# Results for films that contain arsenic: mean nearest-neighbour distance and surface energy

Using PET-MAD-S 1.6 in UPET, we computed the mean nearest-neighbour distance and surface energy of 21 films that contain arsenic. The table summarizes these results.

```
crystal            crystal structure    film  mean nearest-neighbour distance (Å)  surface energy (J/m²)
Mo2AsP(010)                   Pmc2_1  12.8 Å                                2.421                    2.4
NaLiAsPN4(100)                   I-4   4.9 Å                                1.782                    1.5
NbMoAs2(10-10)                 P-3m1   5.8 Å                                2.588                    1.2
BaGa2As2(010)                 P2_1/c  19.7 Å                                2.609                    0.8
ScAlAsP(100)                  Pmn2_1   6.1 Å                                2.404                    0.7
YScAs2(110)                   P4/mmm  11.2 Å                                2.771                    0.7
In5As3P2(11-20)                  R3m   6.4 Å                                2.573                    0.7
In5As2P3(11-20)                  R3m   8.6 Å                                2.555                    0.6
AlIn2As3(100)                   Imm2   8.4 Å                                2.505                    0.6
GeAs(100)                       I4mm   5.6 Å                                2.468                    0.6
AlIn3As4(010)                     Cm  10.5 Å                                2.537                    0.6
Ga2InAs3(100)                   Imm2   8.2 Å                                2.471                    0.6
Ga3Sb2As(010)                   Imm2   6.3 Å                                2.522                    0.6
BaAgRhAs2(100)                 I-4m2   8.9 Å                                2.624                    0.6
In3AsP2(11-20)                  P3m1   4.3 Å                                2.512                    0.5
In6SbAs2P3(10-10)               P31m  13.0 Å                                2.573                    0.5
Ga5SbAs4(010)                     Cm   4.1 Å                                2.429                    0.5
GaIn3Sb2As2(010)                  Cm   8.8 Å                                2.589                    0.5
Ga2InSb2As(11-20)               P3m1   4.3 Å                                2.553                    0.4
In2BAs3(11-20)                  P3m1   6.1 Å                                2.306                    0.3
Si3As3N(0001)                 P6_3/m   3.8 Å                                2.062                    0.1
```

We find no clear trend between the mean nearest-neighbour distance and the surface energy.